Results for crystals of space group P-3m1 that contain selenium: density, band gap, formation energy and lattice parameter c

For 7 crystals of space group P-3m1 that contain selenium, the density, band gap, formation energy and lattice parameter c given here were obtained from calculations with PBE+rVV10L, performed in VASP.

| crystal | density (g/cm³) | band gap (eV) | formation energy (eV/atom) | c (Å) |
|---|---|---|---|---|
| SnTeSe | 6.143 | 0.000 | -0.140 | 12.792 |
| ReSeS | 8.765 | 0.000 | -0.225 | 12.851 |
| MoSeS | 5.884 | 0.741 | -0.813 | 12.891 |
| WSeS | 8.338 | 0.898 | -0.709 | 12.963 |
| MoTeSe | 7.245 | 0.494 | -0.444 | 13.697 |
| WTeSe | 9.316 | 0.676 | -0.272 | 13.748 |
| Sc2Ge2Se5 | 4.901 | 0.759 | -1.013 | 16.022 |

The band gap and the formation energy vary largely in opposite directions: a larger band gap usually coincides with a lower formation energy. One deviation concerns WSeS and MoSeS. The band gap is larger for WSeS, at 0.898 eV against 0.741 eV, but the formation energy of WSeS, -0.709 eV/atom, is higher than that of MoSeS, -0.813 eV/atom. The values of the formation energy span the interval between -1.013 eV/atom, found for Sc2Ge2Se5, and -0.140 eV/atom, found for SnTeSe.